For this exercise I calculated the density and mean nearest-neighbour distance of 12 crystals that contain sulfur with MACE-MPA-0, running MACE, and collected the results in the table below. Unlike the other columns, the mean atomic mass needs no calculation beyond the formula.

| crystal | structure | mean atomic mass (u) | density (g/cm³) | mean nearest-neighbour distance (Å) |
|---|---|---|---|---|
| Bi2SO2 | I4/mmm | 96.4 | 8.951 | 2.500 |
| Re4As6S3 | R3m | 99.3 | 8.499 | 2.413 |
| Hg2Pb3S5 | C2/m | 118.3 | 7.777 | 2.787 |
| CdPbTeS | R3m | 119.8 | 7.136 | 2.942 |
| Zn6Te5S | C2 | 88.5 | 5.240 | 2.553 |
| Ba2TaBiS6 | Fm-3m | 85.7 | 5.161 | 2.710 |
| NbSO | Cmmm | 47.0 | 4.897 | 2.202 |
| ZrPbS3 | P4mm | 78.9 | 4.873 | 2.533 |
| Zn6TeSeS4 | R3 | 60.6 | 4.521 | 2.399 |
| MgCd2Se2S | P2_1 | 73.2 | 4.369 | 2.551 |
| ZnBeS2 | R3m | 34.6 | 3.318 | 2.175 |
| Li2MnSnS4 | Pc | 39.5 | 2.916 | 2.420 |

The density ranges from 2.916 g/cm³ for Li2MnSnS4 up to 8.951 g/cm³ for Bi2SO2. As a rule, where the mean atomic mass is higher, the density is higher too.

Not every pair fits. The density of CdPbTeS is lower than that of Bi2SO2 (7.136 g/cm³ against 8.951 g/cm³), although the mean atomic mass of CdPbTeS is higher (119.8 u against 96.4 u). Although the atoms of CdPbTeS are heavier, it is the less dense of the two. Its volume per atom is 27.88 Å³, compared with 17.88 Å³ for Bi2SO2, and that extra room is the whole reason. The same happens with MgCd2Se2S and NbSO. Although the mean atomic mass of MgCd2Se2S is higher than that of NbSO (73.2 u and 47.0 u), the density of MgCd2Se2S is lower: 4.369 g/cm³ compared with 4.897 g/cm³. The volume per atom is 27.82 Å³ for MgCd2Se2S and 15.93 Å³ for NbSO. This is why MgCd2Se2S is less dense than NbSO despite its heavier atoms: density is mean atomic mass divided by volume per atom.